## Table of ionisation energy, energy above the bulk and effective hole mass for sheets that contain oxygen

Using VASP, the ionisation energy, energy above the bulk and effective hole mass of the 12 sheets that contain oxygen collected in this table were computed with rev-vdW-DF2.

| crystal | form | ionisation energy (eV) | energy above the bulk (J/m²) | hole mass (mₑ) |
|---|---|---|---|---|
| Tl2O | 2 layers | 4.9 | 0.299 | 0.403 |
| CdPb3O4 | single layer | 4.2 | 0.307 | 0.656 |
| TiGeO3 | 2 layers | 5.5 | 0.185 | 0.746 |
| MgH2O2 | 2 layers | 4.6 | 0.483 | 1.036 |
| NiH2O2 | 2 layers | 2.6 | 0.552 | 1.124 |
| MoO3 | single layer | 8.7 | 0.278 | 1.194 |
| V2Sn3O8 | 3 layers | 5.8 | 0.341 | 1.246 |
| GeO | 5 layers | 5.0 | 0.500 | 1.260 |
| MgSnO2 | single layer | 5.3 | 0.421 | 1.613 |
| GeSiO3 | single layer | 6.1 | 0.215 | 1.716 |
| PtO2 | 3 layers | 7.2 | 0.385 | 1.962 |
| V2PbO6 | single layer | 7.7 | 0.708 | 3.290 |

There is a general tendency for the ionisation energy to be higher where the effective hole mass is larger. This does not hold for NiH2O2 compared with Tl2O. With a larger effective hole mass, 1.124 mₑ versus 0.403 mₑ, NiH2O2 nonetheless has a lower ionisation energy, 2.6 eV versus 4.9 eV.

Likewise, MgSnO2 shows the larger effective hole mass when compared with MoO3 (1.613 mₑ and 1.194 mₑ, respectively), but its ionisation energy is lower (5.3 eV against 8.7 eV). Among these crystals, V2PbO6 has the largest effective hole mass, 3.290 mₑ, and Tl2O the smallest effective hole mass, 0.403 mₑ.